### Calculated minimum optical phonon frequency and elastic constant C12 of crystals of four elements

The table below lists the minimum optical phonon frequency and elastic constant C12 of 12 crystals of four elements, as calculated with PET-OMat-S in UPET 0.3.1.

| crystal | structure | min. optical phonon at Γ (cm⁻¹) | C12 (GPa) |
|---|---|---|---|
| MnGa2SiO6 | P-6m2 | -76.96 | 242.57 |
| Al3GaIn2N6 | P3m1 | 59.73 | 97.42 |
| B7Sb2As2P3 | R3m | 66.24 | 55.70 |
| Y3Sc2AlN6 | P3m1 | 74.60 | 115.81 |
| BeCdSeS | R3m | 83.49 | 40.02 |
| Ba2LaAl3O9 | P-3m1 | 90.15 | 105.64 |
| TiNbAl3Co3 | P-4m2 | 104.04 | 142.98 |
| HfNb2CN2 | P3m1 | 108.36 | 150.07 |
| Fe3CoNiPd | P4mm | 113.62 | 181.13 |
| Hf2NbCN2 | I4mm | 122.27 | 203.89 |
| Li3Ni3RuO8 | R-3m | 123.33 | 63.36 |
| HfTi2CN2 | I4/mmm | 179.33 | 150.18 |

Knowing the elastic constant C12 of a crystal in the table gives little indication of its minimum optical phonon frequency. The elastic constant C12 is highest for MnGa2SiO6, with 242.57 GPa, and lowest for BeCdSeS, with 40.02 GPa.

In the table of phonon frequencies, a negative value denotes an imaginary frequency, which indicates that the structure is not stable in the form given.